Mean nearest-neighbour distance and effective hole mass: values for crystals that contain cadmium

This table collects calculated mean nearest-neighbour distance and effective hole mass for 9 crystals that contain cadmium. All values come from LDA calculations carried out in SIESTA.

```
crystal	mean nearest-neighbour distance (Å)	hole mass (mₑ)
Zn3CdSe4O12 (P-1)	1.85	1.98
MgZn2CdO4 (R3m)	1.97	0.52
ZnCd2HgS4 (Pc)	2.41	0.25
MgCdSe2 (P3m1)	2.58	0.41
BeCd2HgTe4 (Pmm2)	2.61	0.16
CdSe (zinc blende)	2.61	0.13
Zn3Cd3Te5Se (P3m1)	2.65	0.17
ZnCdTe2 (P3m1)	2.67	0.19
Cd4Te3Se (P-43m)	2.67	0.13
```

Crystals with a larger effective hole mass tend to have a smaller mean nearest-neighbour distance, although the relation is not strict. Compared with CdSe, ZnCdTe2 has the larger effective hole mass (0.19 mₑ against 0.13 mₑ) and yet the larger mean nearest-neighbour distance (2.67 Å against 2.61 Å).